**Table: effective electron mass, effective hole mass and Poisson's ratio of crystals that contain phosphorus**

Entries: 9 crystals that contain phosphorus. Columns: effective electron mass, effective hole mass and Poisson's ratio, as calculated with r2SCAN in VASP. Whether every crystal here can actually be made is not settled by calculations of this kind. Some are known only on paper.

```json
[
  {"crystal": "Al3P2N (P3m1)", "electron mass (mₑ)": 0.213, "hole mass (mₑ)": 0.4, "Poisson's ratio": 0.2813},
  {"crystal": "AlB2PN2 (P3m1)", "electron mass (mₑ)": 0.397, "hole mass (mₑ)": 0.4, "Poisson's ratio": 0.2375},
  {"crystal": "Al4As3P (P-43m)", "electron mass (mₑ)": 0.302, "hole mass (mₑ)": 0.3, "Poisson's ratio": 0.2552},
  {"crystal": "B4As3P (P-43m)", "electron mass (mₑ)": 0.297, "hole mass (mₑ)": 0.2, "Poisson's ratio": 0.1325},
  {"crystal": "LuNiP (half-Heusler)", "electron mass (mₑ)": 0.635, "hole mass (mₑ)": 0.2, "Poisson's ratio": 0.3126},
  {"crystal": "AlInSbP (P3m1)", "electron mass (mₑ)": 0.102, "hole mass (mₑ)": 0.2, "Poisson's ratio": 0.2758},
  {"crystal": "InP (wurtzite)", "electron mass (mₑ)": 0.081, "hole mass (mₑ)": 0.2, "Poisson's ratio": 0.2847},
  {"crystal": "Ga4As3P (P-43m)", "electron mass (mₑ)": 0.070, "hole mass (mₑ)": 0.1, "Poisson's ratio": 0.2309},
  {"crystal": "Ga2InAs2P (Imm2)", "electron mass (mₑ)": 0.058, "hole mass (mₑ)": 0.1, "Poisson's ratio": 0.2505}
]
```

The Poisson's ratio spans 0.1325 (B4As3P) to 0.3126 (LuNiP). No clear link between the effective hole mass and the Poisson's ratio is visible here. Going down the group in B4As3P 0.1325, Al4As3P 0.2552, Ga4As3P 0.2309, the Poisson's ratio does not move in one direction throughout.